The minimum direct gaps of 8 crystals that contain copper were calculated with HSE06+D3(BJ)-ATM, using the unnamed code, and are collected in the table. Before these calculations, the structures were relaxed with PBE. The mean atomic mass is fixed by the formula and is not an output of the calculations.

| crystal | structure | minimum direct gap (eV) | mean atomic mass (u) |
|---|---|---|---|
| GaCuSeS | Cc | 1.529 | 61 |
| YCuO2 | P6_3/mmc | 4.239 | 46 |
| GaCuO2 | P6_3/mmc | 3.489 | 41 |
| CsCuAuCl3 | Ama2 | 2.402 | 83 |
| InCuSe2 | I-42d | 0.619 | 84 |
| Al2CuAuO4 | P-6m2 | 2.961 | 47 |
| CuScO2 | P6_3/mmc | 3.849 | 35 |
| AlCuO2 | P6_3/mmc | 4.316 | 31 |

The largest minimum direct gap belongs to AlCuO2 (4.316 eV) and the smallest to InCuSe2 (0.619 eV). There is a general tendency for the mean atomic mass to decrease as the minimum direct gap increases. Compare YCuO2 with GaCuO2: the minimum direct gap is 4.239 eV and 3.489 eV respectively, so YCuO2 has the larger minimum direct gap, yet its mean atomic mass is higher (46 u against 41 u). Averaged over the 5 crystals that contain oxygen, the minimum direct gap is 3.771 eV, against 1.517 eV for the rest.